**Worked example: gap between filled and empty levels, change in volume per atom, distance to the site's neighbours and maximum atomic spin moment of point defects in crystals that contain oxygen**

The table below lists the gap between filled and empty levels, change in volume per atom, distance to the site's neighbours and maximum atomic spin moment of 9 point defects in crystals that contain oxygen, all calculated with PBEsol in GPAW.

```
crystal   crystal structure                      defect  gap between filled and empty levels (eV)  change in volume (%)  mean distance to neighbours (Å)  max. spin moment of an atom (μB)
GeSnO4              P-42_1m                       25% V                                      0.51                 −2.43                             1.95                             0.949
MgGeO3                   Cm                      25% Cu                                      0.17                 −0.65                             2.13                             0.594
LuYTa2O8                 C2                     12.5% F                                      0.25                  0.96                             2.11                             0.402
TiSiO4                F-43m                    12.5% Ta                                      0.00                  1.31                             1.84                             0.118
BPO4                    I-4  Si-doped, cell of 30 atoms                                      0.00                  2.69                             1.63                             0.119
GeO2                   Pbcn                    12.5% Ag                                      0.00                  3.12                             2.04                             0.359
CaCO3                  R-3c                    16.7% Al                                      0.00                  3.29                             1.70                             0.088
Si3GeO8                  C2  Al-doped, cell of 24 atoms                                      0.03                  3.81                             1.75                             0.100
SiO2                  I-4m2                      20% Bi                                      0.26                 10.64                             2.11                             0.140
```

In most rows, the gap between filled and empty levels is larger when the maximum atomic spin moment is larger. This is a tendency rather than a strict rule. An exception appears with GeO2 with 12.5% Ag and Al-doped Si3GeO8. Although GeO2 with 12.5% Ag has the larger maximum atomic spin moment (0.359 μB against 0.100 μB), its gap between filled and empty levels of 0.00 eV is smaller than the 0.03 eV of Al-doped Si3GeO8.